## Calculated band gap and electron affinity for a set of films with (10-10) faces

The following table presents the band gap and electron affinity of 6 films with (10-10) faces, as calculated with PBEsol using CP2K. The crystal structures used in these calculations had previously been relaxed with PBE.

```
crystal          crystal structure    film  band gap (eV)  electron affinity (eV)
KAlMo2O8(10-10)              P-3m1   4.9 Å          0.448                   5.889
CdPbTe2(10-10)                R-3m   5.2 Å          0.628                   4.002
Cd6Te5Se(10-10)               P31m  20.8 Å          0.884                   4.407
Si5PbC6(10-10)                P31m  14.4 Å          1.606                   4.471
Ce2ZrO6(10-10)               P-3m1  13.2 Å          1.872                   3.627
AlN(10-10)                wurtzite  13.5 Å          2.631                   3.143
```

The largest electron affinity in the table belongs to KAlMo2O8(10-10), with 5.889 eV. The smallest electron affinity is that of AlN(10-10), with 3.143 eV. Crystals with a larger band gap generally have a smaller electron affinity, although the relation is not strict. A counterexample is provided by Si5PbC6(10-10) and CdPbTe2(10-10). With a band gap of 1.606 eV, Si5PbC6(10-10) exceeds the 0.628 eV of CdPbTe2(10-10) in this respect, yet its electron affinity is larger: 4.471 eV, as opposed to 4.002 eV for CdPbTe2(10-10).